**Volume per atom and formation energy for crystals of four elements**

This table collects 9 crystals of four elements together with their volume per atom and formation energy. The values come from calculations with PBEsol, run in VASP. You do not need a calculation for the mean atomic mass: it comes straight from the formula.

| crystal | structure | volume per atom (Å³) | formation energy (eV/atom) | mean atomic mass (u) |
|---|---|---|---|---|
| Hf3TiZnAu | Cm | 18.51 | -0.3067 | 141 |
| In2Ag2Au3Sn3 | Pm | 21.99 | -0.0560 | 139 |
| Ta2Nb2VN5 | P-6m2 | 10.24 | -1.3405 | 67 |
| GeSnSb4S8 | Cm | 24.23 | -0.2428 | 67 |
| CoRuSiGe | P2_1 | 12.53 | -0.4648 | 65 |
| ZrHf2GeS8 | R3m | 18.40 | -0.9694 | 65 |
| BaCaSn2O6 | P4/mmm | 13.56 | -2.2515 | 51 |
| SrCaC2O6 | R-3 | 13.17 | -2.3527 | 25 |
| Li4P3C2N | Amm2 | 20.19 | -0.1247 | 16 |

The largest volume per atom belongs to GeSnSb4S8 (24.23 Å³), and the smallest to Ta2Nb2VN5 (10.24 Å³). There is a tendency here: a larger volume per atom usually goes along with a higher formation energy. Here is one case that does not fit: the volume per atom is 13.56 Å³ for BaCaSn2O6 and 12.53 Å³ for CoRuSiGe, while the formation energy is -2.2515 eV/atom for BaCaSn2O6 and -0.4648 eV/atom for CoRuSiGe, so BaCaSn2O6 has the lower formation energy of the two. The 3 crystals that contain tin have a mean volume per atom of 19.93 Å³. For the others, the mean is 15.51 Å³.